**Calculated distance to the site's neighbours, substitution energy and gap between filled and empty levels of rubidium-doped crystals**

We calculated the distance to the site's neighbours, substitution energy and gap between filled and empty levels of 7 rubidium-doped crystals. The method was PBE, and the program was Quantum ESPRESSO 7.5. The results are in the table.

```json
[
  {"crystal": "KBiF6", "crystal structure": "Ia-3", "defect": "Rb-doped, cell of 32 atoms", "mean distance to neighbours (Å)": 2.8482, "substitution energy (eV)": -0.04, "gap between filled and empty levels (eV)": 2.84},
  {"crystal": "CsK3Cl4", "crystal structure": "C2/m", "defect": "Rb-doped, cell of 32 atoms", "mean distance to neighbours (Å)": 3.3207, "substitution energy (eV)": -0.02, "gap between filled and empty levels (eV)": 4.95},
  {"crystal": "K2PtF6", "crystal structure": "P-3m1", "defect": "Rb-doped, cell of 54 atoms", "mean distance to neighbours (Å)": 3.0072, "substitution energy (eV)": 0.00, "gap between filled and empty levels (eV)": 2.51},
  {"crystal": "KNaTiF6", "crystal structure": "F-43m", "defect": "Rb-doped, cell of 36 atoms", "mean distance to neighbours (Å)": 3.0282, "substitution energy (eV)": 0.00, "gap between filled and empty levels (eV)": 4.82},
  {"crystal": "CsLiSO4", "crystal structure": "P6_3", "defect": "Rb-doped, cell of 28 atoms", "mean distance to neighbours (Å)": 3.1576, "substitution energy (eV)": 0.03, "gap between filled and empty levels (eV)": 5.38},
  {"crystal": "CsCdF3", "crystal structure": "cubic perovskite", "defect": "Rb-doped, cell of 40 atoms", "mean distance to neighbours (Å)": 3.1845, "substitution energy (eV)": 0.05, "gap between filled and empty levels (eV)": 3.20},
  {"crystal": "BaTiO3", "crystal structure": "R3m", "defect": "Rb-doped, −1% biaxial strain in the (0001) plane, cell of 35 atoms", "mean distance to neighbours (Å)": 2.9020, "substitution energy (eV)": 4.62, "gap between filled and empty levels (eV)": 0.00}
]
```

The highest substitution energy belonged to Rb-doped BaTiO3. It came to 4.62 eV. The lowest belonged to Rb-doped KBiF6, at -0.04 eV. In these crystals, the substitution energy did not follow the gap between filled and empty levels in any clear way. Among the crystals that contain potassium, 4 in all, the substitution energy averaged -0.01 eV. The remaining crystals averaged 1.57 eV. Neutral defects were used. Each energy counted atoms as exchanged with the pure elements.